**Calculated formation energy, effective electron mass, density and mean nearest-neighbour distance of crystals of space group R3m**

The table below gives calculated formation energy, effective electron mass, density and mean nearest-neighbour distance for 9 crystals of space group R3m, obtained with PBE+D3(BJ) as implemented in VASP.

| crystal | formation energy (eV/atom) | electron mass (mₑ) | density (g/cm³) | mean nearest-neighbour distance (Å) |
|---|---|---|---|---|
| LiNO3 | -0.94 | 2.6 | 2.0 | 1.41 |
| LaNbN2Cl2 | -1.54 | 1.5 | 4.9 | 2.32 |
| In4Se3S | -0.50 | 0.1 | 5.3 | 2.63 |
| CdI2 | -0.86 | 0.8 | 5.7 | 3.00 |
| TaVW2O11 | -2.25 | 0.8 | 5.7 | 1.80 |
| InBi3Se3S3 | -0.46 | 0.2 | 6.9 | 2.79 |
| Bi2Sb2Te2Se3S | -0.26 | 0.1 | 6.9 | 2.85 |
| W2SeS3 | -0.84 | 0.5 | 8.4 | 2.43 |
| Bi2TeSeO | -0.51 | 0.2 | 8.6 | 2.76 |

On the whole, formation energy and effective electron mass move in opposite directions: where the formation energy is higher, the effective electron mass tends to be smaller. LiNO3 and TaVW2O11 go against this tendency. The formation energy of LiNO3 is higher (-0.94 eV/atom compared with -2.25 eV/atom), but its effective electron mass, at 2.6 mₑ, is larger than the 0.8 mₑ of TaVW2O11.